Data set: band gaps of crystals that contain germanium

The data set covers 9 crystals that contain germanium. Their band gaps are computed values, from PBE0 calculations run in PySCF. The crystal structures had been relaxed beforehand with PBEsol, not with the method used for these calculations. The mean atomic mass is not a calculated result. It follows directly from the chemical formula.

| crystal | mean atomic mass (u) | band gap (eV) |
|---|---|---|
| SiGe (P-6m2) | 50 | 1.67 |
| Si6GeSn (P-42m) | 45 | 1.44 |
| Si2Ge (P3m1) | 43 | 1.96 |
| Ge3SnSe4 (Cmmm) | 82 | 0.00 |
| ZnCdGe2P4 (I-4) | 56 | 2.48 |
| ZrGeO4 (Cmmm) | 38 | 3.62 |
| Ge3Sn (P6_3mc) | 84 | 0.00 |
| GeSe2 (I-42d) | 77 | 2.94 |
| GeSnTe2 (R-3m) | 112 | 0.98 |

As a rule, though not without exception, a higher mean atomic mass is accompanied by a smaller band gap in this set. The trend does not hold for GeSe2 and Si6GeSn. Although GeSe2 has the higher mean atomic mass of the two (77 u versus 45 u), its band gap of 2.94 eV is larger than that of Si6GeSn (1.44 eV). The mean band gap is 0.60 eV for the 4 crystals that contain tin and 2.53 eV for those that do not.